Table of mean nearest-neighbour distance, formation energy and density of states near the Fermi level for crystals that contain titanium

Calculated values of mean nearest-neighbour distance, formation energy and density of states near the Fermi level for 8 crystals that contain titanium follow. Method: LDA, program: SIESTA 5.4.2. Mean atomic mass needs no calculation. The formula fixes it.

| crystal | structure | mean nearest-neighbour distance (Å) | mean atomic mass (u) | formation energy (eV/atom) | DOS within 0.2 eV of the Fermi level (states/eV per atom) |
|---|---|---|---|---|---|
| Ti2Co | antifluorite | 2.45 | 51.56 | -0.040 | 0.9 |
| Ti2CuIr | P2_1/m | 2.52 | 87.88 | -0.377 | 0.9 |
| TiNbSi2 | P4/mmm | 2.52 | 49.24 | -0.400 | 0.6 |
| TiBiO3 | cubic perovskite | 2.11 | 60.97 | -2.422 | 0.5 |
| ZrTiSi2 | Pmn2_1 | 2.51 | 48.82 | -0.939 | 0.3 |
| TiRu | CsCl type | 2.62 | 74.47 | -0.777 | 0.3 |
| TiNbPb2O6 | P4/mmm | 2.11 | 65.12 | -2.683 | 0.2 |
| TiSnN2 | R-3m | 2.20 | 48.65 | -0.987 | 0.2 |

The formation energy and the mean nearest-neighbour distance tend to increase together across the table. Ti2Co and TiRu go against this: Ti2Co has the higher formation energy (-0.040 eV/atom against -0.777 eV/atom), yet its mean nearest-neighbour distance is smaller, 2.45 Å against 2.62 Å.